The birefringence and entropy at 298 K of crystals of space group I-4 from calculation

The table that follows gives calculated values of birefringence and entropy at 298 K for 6 crystals of space group I-4. All calculations were run in VASP 6.6.1 with PBEsol.

\begin{tabular}{lrr}
\hline
crystal & birefringence, extraordinary less ordinary index & entropy at 298 K (J/(K·mol of atoms)) \\
\hline
BaMo2PbO8 & -0.0473 & 26.13 \\
Ba2WMoO8 & 0.0003 & 25.59 \\
BaSrMo2O8 & 0.0005 & 24.05 \\
ZnAl2Se4 & 0.0068 & 33.03 \\
Sr2WMoO8 & 0.0130 & 23.16 \\
Ca2WMoO8 & 0.0194 & 21.08 \\
\hline
\end{tabular}

Crystals with a higher birefringence tend to have a lower entropy at 298 K. The tendency is not without exceptions. Thus ZnAl2Se4 has a higher birefringence than Ba2WMoO8 (0.0068 against 0.0003), yet its entropy at 298 K is higher: 33.03 J/(K·mol of atoms) compared with 25.59 J/(K·mol of atoms). Averaged over the 3 crystals that contain tungsten, the entropy at 298 K is 23.28 J/(K·mol of atoms), whereas the others average 27.74 J/(K·mol of atoms). The highest entropy at 298 K in the table, 33.03 J/(K·mol of atoms), belongs to ZnAl2Se4, whereas Ca2WMoO8 has the lowest, 21.08 J/(K·mol of atoms).